Calculation record: defect formation energy, outward shift of the neighbours and maximum shift of a host atom of germanium vacancies

The table lists the calculated defect formation energy, outward shift of the neighbours and maximum shift of a host atom of 14 germanium vacancies. All values were obtained with r2SCAN in the unnamed plane-wave code.

| crystal | crystal structure | defect | defect formation energy (eV) | mean outward shift of neighbours (Å) | max. shift of a host atom (Å) |
|---|---|---|---|---|---|
| Ti2Pt2SiGe | R3m | Ge vacancy, cell of 23 atoms | 3.9 | 0.04 | 0.07 |
| HfNiGe | half-Heusler | Ge vacancy, cell of 23 atoms | 4.7 | 0.07 | 0.07 |
| Ti5Ge3O | P6_3/mcm | Ge vacancy, cell of 35 atoms | 3.4 | −0.03 | 0.11 |
| Ru4Si3Ge | R3 | Ge vacancy, cell of 31 atoms | 2.3 | −0.07 | 0.14 |
| Si2Ge3SnN8 | Pm | Ge vacancy (site 3 of 3), cell of 27 atoms | 9.0 | 0.05 | 0.21 |
| NiRuSiGe | P2_1 | Ge vacancy, cell of 31 atoms | 1.8 | −0.06 | 0.23 |
| GeC | Imm2 | Ge vacancy (site 2 of 3), cell of 29 atoms | 0.7 | 0.26 | 0.26 |
| Ge15Sn | P3m1 | Ge vacancy (site 6 of 15), cell of 47 atoms | 2.8 | −0.32 | 0.33 |
| Si3Ge | P3m1 | Ge vacancy (site 4 of 4), cell of 47 atoms | 3.9 | −0.31 | 0.39 |
| Si5Ge4Sn | Imm2 | Ge vacancy (next to 2 Ge and 2 Si), cell of 49 atoms | 3.4 | −0.29 | 0.41 |
| Si3Ge7C4 | R3m | Ge vacancy (site 5 of 7), cell of 41 atoms | −0.9 | −0.35 | 0.42 |
| Ge7Sn | Pmn2_1 | Ge vacancy (site 6 of 7), cell of 31 atoms | 2.3 | −0.19 | 0.46 |
| Si3Ge4Sn | P-43m | Ge vacancy, cell of 31 atoms | 2.4 | −0.43 | 1.55 |
| SiGe2Pb | Pmn2_1 | Ge vacancy (next to 1 Pb and 3 Si), cell of 31 atoms | 1.7 | −0.45 | 2.07 |

The outward shift of the neighbours and the maximum shift of a host atom tend to move in opposite directions: where the outward shift of the neighbours is larger, the maximum shift of a host atom is mostly smaller. The Ge vacancy in GeC and the Ge vacancy in Ti5Ge3O depart from this tendency. The outward shift of the neighbours of the Ge vacancy in GeC is larger (0.26 Å against −0.03 Å), but its maximum shift of a host atom is larger (0.26 Å against 0.11 Å). In the table, the outward shift of the neighbours of the Ge vacancy in GeC (0.26 Å) is the largest, and that of the Ge vacancy in SiGe2Pb (−0.45 Å) the smallest.